# Volume per atom and density across crystals that contain cadmium

In this section we look at 13 crystals that contain cadmium, whose volume per atom and density were calculated with MACE-MPA-0 in MACE and are given in the table below. The mean atomic mass in the table is not a result of the calculations but follows directly from the formula.

```
crystal,structure,volume per atom (Å³),density (g/cm³),mean atomic mass (u)
Mg2Zn3CdTe6,P3m1,32.6,4.77,93.56
InCd2AgSe4,Cm,29.8,5.32,95.42
Cd4Se3S,Cm,29.2,5.10,89.83
MgCdSe2,I-42d,28.6,4.28,73.66
TmCd,CsCl type,25.3,9.22,140.67
Zn3CdSe4,Pm,25.3,5.13,78.05
CdGeP2,I-42d,23.2,4.42,61.75
CdAu2Pt2Ge,P-6m2,17.6,15.28,161.52
CdF2,rutile,16.3,5.12,50.14
CdF2,fluorite,13.8,6.03,50.14
GaCd4AgO6,P2/m,13.1,7.63,60.27
Cd2B2O5,P-1,12.3,4.89,36.27
CdTiO3,I4/mcm,11.5,6.02,41.65
```

The table suggests that the mean atomic mass generally follows the volume per atom: crystals whose volume per atom is larger mostly have a mean atomic mass that is higher too. Cd4Se3S is one case that doesn't fit. Its volume per atom of 29.2 Å³ is larger than the 17.6 Å³ of CdAu2Pt2Ge. Its mean atomic mass of 89.83 u is lower than the 161.52 u of CdAu2Pt2Ge. In the table, Mg2Zn3CdTe6 has the largest volume per atom and CdTiO3 the smallest, with values of 32.6 Å³ and 11.5 Å³ respectively. Among the crystals, 3 contain oxygen. Their volume per atom averages 12.3 Å³, and that of the others averages 24.2 Å³.